**Calculated effective electron mass and band gap of crystals of four elements**

The table lists the effective electron mass and band gap of 9 crystals of four elements, calculated with PBE in CP2K. Not all of these crystals are known to exist outside of calculations, and results of this kind do not decide whether they can be made.

```json
[
  {"crystal": "Na3VH6O7 (R3)", "electron mass (mₑ)": 4.579, "band gap (eV)": 3.91},
  {"crystal": "Li3NbTe3S (R3m)", "electron mass (mₑ)": 1.303, "band gap (eV)": 1.46},
  {"crystal": "BaCaZr2O6 (Pmm2)", "electron mass (mₑ)": 0.666, "band gap (eV)": 3.29},
  {"crystal": "Sr2HfPbO6 (I4/m)", "electron mass (mₑ)": 0.402, "band gap (eV)": 2.20},
  {"crystal": "Sr2YSbO6 (Fm-3m)", "electron mass (mₑ)": 0.373, "band gap (eV)": 3.32},
  {"crystal": "MgAl2SnO6 (R32)", "electron mass (mₑ)": 0.310, "band gap (eV)": 1.59},
  {"crystal": "CsAu3SbCl (P3m1)", "electron mass (mₑ)": 0.222, "band gap (eV)": 0.71},
  {"crystal": "HfPbSO2 (P4/mmm)", "electron mass (mₑ)": 0.170, "band gap (eV)": 1.45},
  {"crystal": "AlIn2AsP2 (Imm2)", "electron mass (mₑ)": 0.066, "band gap (eV)": 0.82}
]
```

On the whole, the band gap and the effective electron mass rise together: where the band gap is larger, the effective electron mass is mostly larger too. An exception can be seen in Sr2YSbO6 and Li3NbTe3S. With a band gap of 3.32 eV against 1.46 eV, Sr2YSbO6 has the larger band gap, and still its effective electron mass is smaller: 0.373 mₑ against 1.303 mₑ for Li3NbTe3S.